## Table of elastic constant C33, transverse speed of sound and formation energy for crystals of three elements

Calculations with PET-OMAD-S in UPET 0.3.1 gave elastic constant C33, transverse speed of sound and formation energy for 14 crystals of three elements, as tabulated below.

| crystal | structure | C33 (GPa) | transverse speed of sound (km/s) | formation energy (eV/atom) |
|---|---|---|---|---|
| Zr3CN | R3m | 293 | 3.535 | -1.22 |
| CsKS | P4/nmm | 30 | 1.492 | -1.08 |
| HfMoN2 | P-3m1 | 594 | 3.618 | -1.01 |
| Sc3C2I | P-3m1 | 173 | 3.905 | -0.79 |
| ZrTiGe2 | P-6m2 | 181 | 3.048 | -0.68 |
| AlInSe3 | R-3 | 111 | 2.153 | -0.63 |
| CaMg2Bi2 | P-3m1 | 62 | 2.044 | -0.58 |
| GaInS3 | P6_3/mmc | 130 | 2.372 | -0.52 |
| NaAgTe | P4/nmm | 46 | 1.435 | -0.51 |
| Ga7Sb3P4 | R3 | 130 | 2.731 | -0.25 |
| Al2Cu5Rh | R-3m | 298 | 2.025 | -0.24 |
| GaInN2 | P4/nmm | 274 | 3.310 | 0.05 |
| CuSbN2 | I-42d | 181 | 2.275 | 0.49 |
| TaGe2Sn | P3m1 | 108 | 0.948 | 0.60 |

Transverse speed of sound generally follows elastic constant C33: crystals whose elastic constant C33 is higher mostly have a higher transverse speed of sound. An exception: Al2Cu5Rh has an elastic constant C33 of 298 GPa against 173 GPa for Sc3C2I, so the higher value, but a transverse speed of sound of 2.025 km/s against 3.905 km/s, which is lower. Zr3CN and Al2Cu5Rh have nearly the same elastic constant C33, 293 GPa and 298 GPa, but clearly different transverse speed of sound: 3.535 km/s against 2.025 km/s.